Minimum direct gaps across a set of crystals that contain gallium

The table gives calculated values of the minimum direct gaps for 15 crystals that contain gallium. The calculations were done in GPAW with PBEsol. For the relaxation of the crystal structures, LDA was used, a different method from the one behind these values. The mean atomic mass does not come from the calculations, since it is fixed by the chemical formula.

| crystal | structure | mean atomic mass (u) | minimum direct gap (eV) |
|---|---|---|---|
| GaCuO2 | P6_3/mmc | 41 | 1.9 |
| Li5GaTeN2 | P4/mmm | 29 | 0.5 |
| Ga2InAs3 | Imm2 | 80 | 0.2 |
| Ga3SbAsP | Imm2 | 73 | 0.5 |
| AlGa2InAs4 | Cm | 73 | 0.6 |
| Ga2InP3 | Imm2 | 58 | 1.4 |
| GaSb | zinc blende | 96 | 0.3 |
| Al2GaInN4 | P-42m | 37 | 2.1 |
| GaAlAs2 | P3m1 | 62 | 0.9 |
| TaGaO4 | C2 | 52 | 3.5 |
| Al2GaP3 | P3m1 | 36 | 2.2 |
| GaInS3 | Cm | 56 | 1.3 |
| GaSbO4 | P3_121 | 43 | 2.2 |
| Ga3AlAs4 | Cm | 67 | 0.8 |
| LiGaO2 | R-3m | 27 | 4.6 |

The largest minimum direct gap is found for LiGaO2 and the smallest for Ga2InAs3, with values of 4.6 eV and 0.2 eV. In most cases, a crystal with a higher mean atomic mass has a smaller minimum direct gap. Ga2InP3 and Li5GaTeN2 go against this tendency. Ga2InP3 has the higher mean atomic mass of the two (58 u against 29 u), but its minimum direct gap (1.4 eV) is larger than that of Li5GaTeN2 (0.5 eV). The same kind of deviation appears for TaGaO4 and Al2GaInN4. The mean atomic mass of TaGaO4 is higher (52 u against 37 u), while its minimum direct gap, 3.5 eV, is larger than the value of 2.1 eV for Al2GaInN4.